# Table of lattice parameter a, density and minimum direct gap for crystals with the cubic perovskite structure that contain bromine

Each row gives the lattice parameter a, density and minimum direct gap of one of 8 crystals with the cubic perovskite structure that contain bromine, as calculated with PBEsol in Quantum ESPRESSO.

```
crystal,a (Å),density (g/cm³),minimum direct gap (eV)
KPbBr3,5.8603,4.01,1.434
RbGeBr3,5.4291,4.13,0.227
NaCaBr3,5.5767,2.90,3.409
RbCaBr3,5.6161,3.42,4.340
CaLiBr3,5.5639,2.76,3.321
CaTlBr3,5.5577,4.68,3.615
RbCdBr3,5.4591,4.46,1.222
CsGeBr3,5.4676,4.52,0.338
```

The largest minimum direct gap in the table belongs to RbCaBr3 (4.340 eV), the smallest to RbGeBr3 (0.227 eV). The tendency is clear but not strict: a larger minimum direct gap usually means a larger lattice parameter a. Compare CaTlBr3 with KPbBr3: minimum direct gap 3.615 eV against 1.434 eV, lattice parameter a 5.5577 Å against 5.8603 Å. The minimum direct gap of CaTlBr3 is larger, yet its lattice parameter a is smaller.